Below are 7 crystals that contain aluminium with their Fermi velocity and density of states near the Fermi level. The values come from calculations with PW91, run in VASP 6.6.1. The geometries come from an earlier relaxation with PBE. The mean atomic mass is not a calculated result. It follows from the formula.

| crystal | mean atomic mass (u) | mean Fermi velocity (×10⁵ m/s) | DOS within 0.2 eV of the Fermi level (states/eV per atom) |
|---|---|---|---|
| AlNiWMo (F-43m) | 91 | 3.041 | 0.8 |
| TaAl2Ni (I-4m2) | 73 | 3.223 | 0.8 |
| TiAlCu2 (P4mm) | 50 | 3.599 | 0.7 |
| AlNi (Pmmn) | 43 | 4.465 | 0.6 |
| AlIn (P4/mmm) | 71 | 14.451 | 0.4 |
| AlNi (CsCl type) | 43 | 7.015 | 0.4 |
| Al2Pt (antifluorite) | 83 | 9.861 | 0.4 |

Where the Fermi velocity is higher, the density of states near the Fermi level is mostly lower. The 4 crystals that contain nickel have a mean Fermi velocity of 4.436 ×10⁵ m/s. The rest average 9.304 ×10⁵ m/s.